**Density and mean nearest-neighbour distance of crystals of two elements**

This table gives calculated density and mean nearest-neighbour distance for 7 crystals of two elements. The method is PET-OMAD-S, and the calculations were done in UPET 0.3.1. The mean atomic mass is not a calculated result. It follows from the chemical formula.

\begin{tabular}{lrrr}
\hline
crystal & mean atomic mass (u) & density (g/cm³) & mean nearest-neighbour distance (Å) \\
\hline
Si7C3 (Imm2) & 23 & 2.9 & 1.9015 \\
TiCu (CsCl type) & 56 & 6.6 & 2.6291 \\
SnC (P6\_3mc) & 65 & 6.8 & 2.1788 \\
AlRh (P3m1) & 65 & 7.6 & 2.4851 \\
PbBi (WC type) & 208 & 11.5 & 3.4828 \\
W2Mo3 (C2/m) & 131 & 14.1 & 2.7165 \\
WMo (C2/m) & 140 & 15.0 & 2.7178 \\
\hline
\end{tabular}

There is a broad trend in the table. A higher density tends to go with a higher mean atomic mass, though not in every case. Not every crystal fits. W2Mo3 has the higher density (14.1 g/cm³, against 11.5 g/cm³ for PbBi) but the lower mean atomic mass (131 u, against 208 u). The lower density of PbBi comes from the space its atoms occupy. They need 30.1 Å³ each, compared with 15.5 Å³ for W2Mo3, and this outweighs their greater mass. At one end of the density column stands WMo with 15.0 g/cm³. At the other end stands Si7C3 with 2.9 g/cm³.